**Crystals that contain carbon compared by band gap, minimum optical phonon frequency and maximum zone-centre phonon frequency without LO shift**

Below are 16 crystals that contain carbon. For each, band gap, minimum optical phonon frequency and maximum zone-centre phonon frequency without LO shift were computed with rVV10 in the unnamed plane-wave code.

| crystal | structure | band gap (eV) | min. optical phonon at Γ (cm⁻¹) | max. phonon at Γ, no LO shift (cm⁻¹) |
|---|---|---|---|---|
| Ti2CCl2 | P-3m1 | 0.000 | 138.87 | 582.90 |
| H16Se2C11 | P-1 | 1.201 | 34.23 | 3029.55 |
| H6C14SN2OF2 | P-1 | 0.249 | 51.46 | 3124.58 |
| H10C15O2 | P-1 | 1.677 | 36.11 | 3145.14 |
| H15C14SO | P-1 | 0.613 | 38.22 | 3109.87 |
| H9C14I | Pnma | 2.432 | 19.32 | 3114.74 |
| GePbC2 | P-6m2 | 0.000 | -264.44 | 737.21 |
| HgH3CSO3 | C2/c | 2.696 | 28.95 | 3089.46 |
| AlBTeC | P3m1 | 0.000 | -79.04 | 911.93 |
| H4C4NO | C2/c | 2.367 | 65.98 | 3126.18 |
| Ga2CCl2 | P-3m1 | 0.000 | 55.94 | 460.85 |
| Co2CCl2 | P-3m1 | 0.000 | -109.88 | 466.00 |
| TeH5C5N3 | P-1 | 1.021 | 24.44 | 3335.98 |
| H15C7N2ClO4 | P1 | 4.355 | 22.82 | 3349.49 |
| AlBSeC | P3m1 | 0.000 | 81.40 | 956.02 |
| C8NCl4 | P-1 | 1.105 | 35.39 | 2186.69 |

In maximum zone-centre phonon frequency without LO shift, H6C14SN2OF2 and H9C14I are close, at 3124.58 cm⁻¹ and 3114.74 cm⁻¹. In band gap they are far apart, at 0.249 eV and 2.432 eV. Crystals with a higher maximum zone-centre phonon frequency without LO shift tend to have a larger band gap. TeH5C5N3 breaks the tendency. With 3335.98 cm⁻¹, its maximum zone-centre phonon frequency without LO shift is higher than the 3089.46 cm⁻¹ of HgH3CSO3. Its band gap of 1.021 eV is smaller than the 2.696 eV of HgH3CSO3. H6C14SN2OF2 and H16Se2C11 are another exception. H6C14SN2OF2 has the higher maximum zone-centre phonon frequency without LO shift, 3124.58 cm⁻¹ against 3029.55 cm⁻¹. Yet its band gap is smaller, 0.249 eV against 1.201 eV. Averaged over the 9 crystals that contain hydrogen, the band gap is 1.846 eV. Over all other crystals it is 0.158 eV. The table lists imaginary frequencies as negative numbers. A structure with such a mode is not stable as given.